Using UPET 0.3.1 with PET-OMAD-S+D3(BJ), I calculated the substitution energy, change in volume per atom and distance to the site's neighbours of 11 point defects in crystals that contain silicon, as listed below.

| crystal | crystal structure | defect | substitution energy (eV) | change in volume (%) | mean distance to neighbours (Å) |
|---|---|---|---|---|---|
| SiGeO4 | P-42_1m | Sn-doped, cell of 24 atoms | 0.907 | 3.9 | 2.00 |
| SiGe7 | Pmn2_1 | Sb-doped, cell of 32 atoms | 0.691 | 2.2 | 2.61 |
| SiC | P3m1 | B-doped, cell of 40 atoms | 2.063 | 1.0 | 1.92 |
| SiGe3O8 | Pmmm | Ga-doped, cell of 48 atoms | 0.655 | 0.5 | 1.91 |
| Si7Ge2C3 | Cm | In-doped, cell of 36 atoms | 1.241 | 0.5 | 2.50 |
| SiO2 | C2/c | Ge-doped, cell of 36 atoms | 3.708 | 0.3 | 1.73 |
| Ru4Si3Ge | R3 | Al-doped, cell of 32 atoms | -0.481 | -0.3 | 2.68 |
| Si5SnC6 | R3 | N-doped, cell of 24 atoms | -1.022 | -0.5 | 1.97 |
| MgSiAs2 | I-42d | S-doped, cell of 32 atoms | -0.989 | -1.0 | 2.42 |
| GeSiC2 | P-6m2 | N-doped, cell of 36 atoms | -1.293 | -1.7 | 1.80 |
| Si7Ge6C | R3 | B-doped, cell of 28 atoms | 0.372 | -2.8 | 2.07 |

Of all the crystals in the table, Al-doped Ru4Si3Ge came out with the largest distance to the site's neighbours, 2.68 Å, while Ge-doped SiO2 came out with the smallest distance to the site's neighbours, 1.73 Å. The substitution energy did not follow the distance to the site's neighbours in any clear way here. The 3 crystals that contain oxygen had a mean distance to the site's neighbours of 1.88 Å, against 2.25 Å for the rest. The energies refer to neutral defects, with the pure elements as the source and sink of atoms.